**The densities of crystals of two elements**

We consider here 14 crystals of two elements, whose densities were computed with PBE in VASP and are listed in the table that follows. The mean atomic mass depends only on the formula and is therefore not a calculated quantity.

| crystal | density (g/cm³) | mean atomic mass (u) |
|---|---|---|
| NaHf3 (Cu3Au type) | 10.2 | 140 |
| CoBr4 (Im-3m) | 4.7 | 76 |
| ScS (zinc blende) | 2.7 | 39 |
| LiPb2 (P6/mmm) | 7.8 | 140 |
| BiSe (CsCl type) | 9.4 | 144 |
| Si3N2 (R32) | 2.8 | 22 |
| AlNi3 (Cu3Au type) | 7.4 | 51 |
| Sc2Br (I-4m2) | 3.2 | 57 |
| TiC2 (Pmmm) | 2.7 | 24 |
| Ag3Sb2 (P4/mmm) | 6.5 | 113 |
| Ag3Sb2 (P6/mmm) | 7.3 | 113 |
| Na2Bi (P6/mmm) | 5.0 | 85 |
| Hf3As4 (P-43m) | 6.9 | 119 |
| SiC4 (P4/mmm) | 3.2 | 15 |

Although the density of AlNi3, 7.4 g/cm³, is close to that of Ag3Sb2 (P6/mmm), 7.3 g/cm³, their mean atomic masses differ markedly, at 51 u and 113 u. The density and the mean atomic mass broadly rise together: where the one is higher, the other is usually higher as well.

The tendency does not hold for AlNi3 and Ag3Sb2 (P4/mmm). Although the density of AlNi3 is higher (7.4 g/cm³ as against 6.5 g/cm³), its mean atomic mass of 51 u is lower than the 113 u of Ag3Sb2 (P4/mmm). The atoms of Ag3Sb2 (P4/mmm) take up more room than those of AlNi3, at 28.8 Å³ per atom against 11.3 Å³. That is why Ag3Sb2 (P4/mmm) is the less dense of the two, even though its atoms are heavier on average. Likewise, SiC4 has a higher density than ScS (3.2 g/cm³ and 2.7 g/cm³ respectively), but the mean atomic mass of SiC4, at 15 u, is lower than that of ScS, at 39 u. With a volume per atom of 23.9 Å³, against 7.9 Å³ for SiC4, ScS is the less dense crystal, and this difference accounts for the result despite the heavier atoms of ScS.